**Calculated volumes per atom for crystals that contain lanthanum**

Below are 11 crystals that contain lanthanum. Their volumes per atom come from calculations with PBE, run in Quantum ESPRESSO. The mean atomic mass is not a calculated result. It follows directly from the formula of each crystal.

```
crystal                    mean atomic mass (u)  volume per atom (Å³)
LaSb (rock salt)                            130                35.081
LaAlAu3Si (P2/m)                            131                19.871
La2LuYO6 (Pm)                                64                15.338
LaGa3B4O12 (R32)                             29                10.256
Cs2LaTa2O8 (P4/mmm)                          69                18.117
LaCrO3 (cubic perovskite)                    48                11.863
La4ZnHgSe8 (I-4)                            104                32.391
LaLuAl2O6 (Pmma)                             46                10.607
LaAlO3 (Imma)                                43                11.198
NaLaHf2O6 (P4/mmm)                           61                13.851
La2FeRuSi2 (P-4m2)                           82                20.933
```

Compare the columns for mean atomic mass and volume per atom. Where the mean atomic mass is higher, the volume per atom is mostly larger too. LaAlAu3Si and La4ZnHgSe8 go against this tendency. LaAlAu3Si has the higher mean atomic mass of the two (131 u and 104 u), but its volume per atom of 19.871 Å³ is smaller than that of La4ZnHgSe8, which is 32.391 Å³. Averaged over the 7 crystals that contain oxygen, the volume per atom is 13.033 Å³. Averaged over all other crystals, it is 27.069 Å³. We should expect the volumes from PBE to be slightly larger than measured. As a result, the densities are slightly too low.